### Computed distance to the site's neighbours and change in volume per atom for point defects in crystals that contain aluminium

Here we look at 8 point defects in crystals that contain aluminium. For each one, the distance to the site's neighbours and change in volume per atom were computed with PBE, using VASP 6.6.1, and the results are collected in the table.

```
crystal	crystal structure	defect	mean distance to neighbours (Å)	change in volume (%)
Al2GaB2N5	R3m	20% C	1.58	2.5
Al2GaN3	P3m1	25% Mg	2.06	3.9
Al6C3N2	R-3m	16.7% O	2.17	0.9
GaAlN2	P3m1	11.1% Cd	2.22	2.7
AlP	zinc blende	Hg-doped, cell of 54 atoms	2.54	0.8
AlAs	I-4m2	Sn-doped, +1.5% biaxial strain in the (001) plane, cell of 54 atoms	2.63	0.5
Al13Os4	C2/m	3.85% Ga	2.76	0.1
TiAlCu	P3m1	11.1% Zn	2.77	0.6
```

Of all the crystals listed, Al2GaN3 with 25% Mg has the largest change in volume per atom and Al13Os4 with 3.85% Ga the smallest change in volume per atom, with 3.9 % and 0.1 %. In this table, distance to the site's neighbours and change in volume per atom tend to pull against each other, with a larger distance to the site's neighbours in most cases pairing with a smaller change in volume per atom. Al2GaN3 with 25% Mg and Al2GaB2N5 with 20% C run against this tendency. Al2GaN3 with 25% Mg has the larger distance to the site's neighbours of the two (2.06 Å and 1.58 Å), while its change in volume per atom is larger (3.9 % and 2.5 %). Group the crystals by whether they contain gallium. The 3 that do have a mean change in volume per atom of 3.0 %, the others one of 0.6 %.